**Band gap, effective electron mass and volume per atom, calculated for crystals of space group Cmc2_1**

This brief covers 8 crystals of space group Cmc2_1. Their band gap, effective electron mass and volume per atom were calculated with PBEsol, run in the unnamed plane-wave code. The mean atomic mass is not a calculated result but follows from the formula.

```
crystal    band gap (eV)  mean atomic mass (u)  electron mass (mₑ)  volume per atom (Å³)
Li2PNO2             5.73                    15                0.59                 9.552
NbAlO4              3.00                    31                2.17                11.876
LaSbO4              2.31                    54                0.53                13.557
MgZn2Se2S           1.96                    58                0.15                22.459
Hf2GeN2O3           2.02                    63                1.26                13.090
Ga3As2P             0.85                    65                0.15                21.734
Hf2N2O              3.31                    80                0.83                19.865
MgPb2Se2S           0.93                   105                0.18                26.393
```

Of all the entries, MgPb2Se2S has the largest volume per atom, at 26.393 Å³. The smallest volume per atom, 9.552 Å³, is found for Li2PNO2. Where the volume per atom is larger, the mean atomic mass is mostly higher too. MgZn2Se2S and Hf2N2O run against this: MgZn2Se2S has the larger volume per atom (22.459 Å³ against 19.865 Å³), yet its mean atomic mass is lower, 58 u against 80 u. Crystals that contain oxygen (5 in the table) average 13.588 Å³ in volume per atom, and the rest 23.529 Å³.